## Calculated density of states near the Fermi level, outward shift of the neighbours, maximum shift of a host atom and defect formation energy for point defects in crystals that contain titanium

Listed here are 7 point defects in crystals that contain titanium with their density of states near the Fermi level, outward shift of the neighbours, maximum shift of a host atom and defect formation energy. These are calculated values, obtained with PBEsol in GPAW, not measurements.

\begin{tabular}{lrrrrrr}
\hline
crystal & crystal structure & defect & DOS within 0.4 eV of the Fermi level (states/eV per atom) & mean outward shift of neighbours (Å) & max. shift of a host atom (Å) & defect formation energy (eV) \\
\hline
Ti3Co3SiGe2 & P-6 & Si-on-Ge antisite (next to 6 Co and 3 Ti), cell of 27 atoms & 0.742 & -0.04 & 0.05 & -0.68 \\
Ti2Ta3C5 & C2/m & Ta vacancy (site 1 of 2), cell of 29 atoms & 0.252 & 0.05 & 0.08 & 6.24 \\
Ti2SnCN2 & P3m1 & Sn-on-Ti antisite (next to 6 N), cell of 24 atoms & 0.285 & 0.03 & 0.05 & 5.97 \\
TiTaC & P3m1 & Ti-on-Ta antisite, cell of 27 atoms & 0.763 & 0.00 & 0.02 & -0.04 \\
Ti4Si3Ge & P2/m & Si vacancy (site 2 of 3), cell of 31 atoms & 0.664 & -0.02 & 0.10 & 2.36 \\
Ti3NbSi4 & Pmmm & Si vacancy (site 2 of 2), cell of 31 atoms & 0.662 & -0.03 & 0.11 & 2.25 \\
Ti2AlN & P6\_3/mmc & Ti vacancy, cell of 31 atoms & 0.445 & 0.06 & 0.08 & 3.87 \\
\hline
\end{tabular}

Broadly, the density of states near the Fermi level moves against the defect formation energy: a higher defect formation energy mostly goes with a lower density of states near the Fermi level. The Ti-on-Ta antisite in TiTaC and the Si-on-Ge antisite in Ti3Co3SiGe2 show an exception. The defect formation energy is higher for the Ti-on-Ta antisite in TiTaC (-0.04 eV, against -0.68 eV for the Si-on-Ge antisite in Ti3Co3SiGe2), yet the density of states near the Fermi level of the Ti-on-Ta antisite in TiTaC is higher: 0.763 states/eV per atom against 0.742 states/eV per atom.

The highest density of states near the Fermi level in the table belongs to the Ti-on-Ta antisite in TiTaC (0.763 states/eV per atom). The lowest density of states near the Fermi level belongs to the Ta vacancy in Ti2Ta3C5 (0.252 states/eV per atom). Of the crystals listed, 3 contain silicon. Their mean density of states near the Fermi level is 0.689 states/eV per atom, while that of the others is 0.436 states/eV per atom. Only neutral defects are included. Their energies are given for exchange of atoms with the pure elements.